# Computed minimum direct gaps for crystals with the spinel structure

Using SIESTA at the LDA level, I obtained the minimum direct gaps of 6 crystals with the spinel structure, as listed below. Before these calculations, I relaxed the crystal structures with r2SCAN. I obtained the mean atomic mass from the formula of each crystal, not from the calculations.

| crystal | minimum direct gap (eV) | mean atomic mass (u) |
|---|---|---|
| CdRh2O4 | 0.68 | 54.6 |
| ZnRh2O4 | 0.81 | 47.9 |
| MnRh2O4 | 0.63 | 46.4 |
| CdAl2O4 | 2.77 | 32.9 |
| ZnAl2O4 | 4.19 | 26.2 |
| MgAl2O4 | 5.39 | 20.3 |

Crystals with a larger minimum direct gap mostly have a lower mean atomic mass. The tendency does not hold for CdRh2O4 and MnRh2O4: although the minimum direct gap of CdRh2O4 (0.68 eV) is larger than that of MnRh2O4 (0.63 eV), the mean atomic mass of CdRh2O4 (54.6 u) is higher than that of MnRh2O4 (46.4 u). I average the minimum direct gap separately: 4.12 eV for the 3 crystals that contain aluminium, and 0.71 eV for the rest. I find the largest minimum direct gap for MgAl2O4 (5.39 eV) and the smallest for MnRh2O4 (0.63 eV).